We calculated the substitution energy, change in volume per atom and distance to the site's neighbours of 19 magnesium-doped crystals with PET-MAD-S 1.6. The runs were done in UPET. The table below collects the results.

| crystal | crystal structure | defect | substitution energy (eV) | change in volume (%) | mean distance to neighbours (Å) |
|---|---|---|---|---|---|
| HfTi2TaSi8 | Pm | Mg-doped, cell of 24 atoms | 2.8 | 1.8 | 2.736 |
| Ga3AlN4 | P-43m | Mg-doped, cell of 32 atoms | 2.7 | 1.6 | 2.046 |
| Ca2LiTl | Heusler | Mg-doped, cell of 32 atoms | 1.3 | 1.5 | 3.408 |
| Al2AsP | R3m | Mg-doped, cell of 28 atoms | 0.7 | 1.2 | 2.529 |
| Ti4Nb3Al9 | P4/mmm | Mg-doped, cell of 32 atoms | 1.2 | 0.9 | 2.873 |
| TiBe12 | I4/mmm | Mg-doped, cell of 52 atoms | 2.3 | 0.9 | 2.715 |
| GaIn2Sb2As | Cm | Mg-doped, cell of 36 atoms | 0.0 | 0.7 | 2.708 |
| Ga4In2Sb3P3 | Pmm2 | Mg-doped, cell of 24 atoms | 0.2 | 0.4 | 2.706 |
| Ti3Pt | Pm-3n | Mg-doped, cell of 32 atoms | 0.9 | 0.2 | 2.931 |
| Rh | fcc | Mg-doped, cell of 27 atoms | -1.1 | 0.2 | 2.683 |
| Ag | fcc | Mg-doped, cell of 27 atoms | -0.5 | 0.1 | 2.909 |
| GeSb2Te4 | R-3m | Mg-doped, cell of 28 atoms | -1.2 | -0.1 | 3.011 |
| Li | hcp | Mg-doped, cell of 48 atoms | -0.1 | -0.2 | 3.098 |
| AlGaIn2Sb4 | Pmm2 | Mg-doped, cell of 32 atoms | -0.1 | -0.3 | 2.772 |
| InPd3 | I4/mmm | Mg-doped, cell of 32 atoms | 0.2 | -0.5 | 2.816 |
| Sc3GaInN5 | Cm | Mg-doped, cell of 30 atoms | 3.0 | -0.7 | 2.248 |
| Y2ScInN4 | I-4m2 | Mg-doped, cell of 32 atoms | -1.4 | -0.7 | 2.359 |
| Sc2InN3 | P-3m1 | Mg-doped, cell of 48 atoms | -1.7 | -0.8 | 2.287 |
| NaNO3 | R-3c | Mg-doped, cell of 40 atoms | -1.3 | -3.3 | 2.115 |

Crystals with a higher substitution energy tend to have a larger change in volume per atom. The trend is not strict. Mg-doped Sc3GaInN5 and Mg-doped GaIn2Sb2As run against this trend. Mg-doped Sc3GaInN5 has the higher substitution energy (3.0 eV against 0.0 eV). Yet its change in volume per atom is smaller (-0.7 % against 0.7 %). At 3.0 eV, Mg-doped Sc3GaInN5 shows the highest substitution energy of the set. Mg-doped Sc2InN3 shows the lowest, with -1.7 eV. The 4 crystals that contain titanium have a mean substitution energy of 1.8 eV. The remaining crystals average 0.0 eV. The pure elements serve as the source and sink of atoms for each defect energy. All defects are neutral.